This table holds 8 films with (0001) faces that contain titanium. The work function and density of states near the Fermi level shown for each were calculated with PBE in GPAW 26.7.0. Before these calculations, I relaxed the crystal structures with a different method, PBEsol.

| crystal | crystal structure | film | work function (eV) | DOS within 0.2 eV of the Fermi level (states/eV per atom) |
|---|---|---|---|---|
| Zr2Ti11(0001) | – | 12 Å, Zr at the surface | 2.857 | 0.88 |
| Ti11Nb2(0001) | – | 12 Å, Nb at the surface | 3.374 | 1.01 |
| Ti11Ta2(0001) | – | 12 Å, Ta at the surface | 3.417 | 1.06 |
| Ti(0001) | P6/mmm | 10.3 Å | 3.638 | 1.32 |
| TiAg(0001) | – | 9 Å, Ag at the surface | 3.885 | 1.07 |
| TiW2(0001) | CdI2 type | 16.5 Å | 4.035 | 1.00 |
| TiNb(0001) | – | 9 Å, Nb at the surface | 4.817 | 1.77 |
| TiTa(0001) | – | 9 Å, Ta at the surface | 4.955 | 1.74 |

No crystal in the table has a work function above that of TiTa(0001) (4.955 eV) or below that of Zr2Ti11(0001) (2.857 eV). On the whole, work function rises with density of states near the Fermi level in this table, though not in every case. Not every pair fits. The work function of Ti11Ta2(0001) is smaller than that of TiW2(0001) (3.417 eV against 4.035 eV), although the density of states near the Fermi level of Ti11Ta2(0001) is higher (1.06 states/eV per atom against 1.00 states/eV per atom).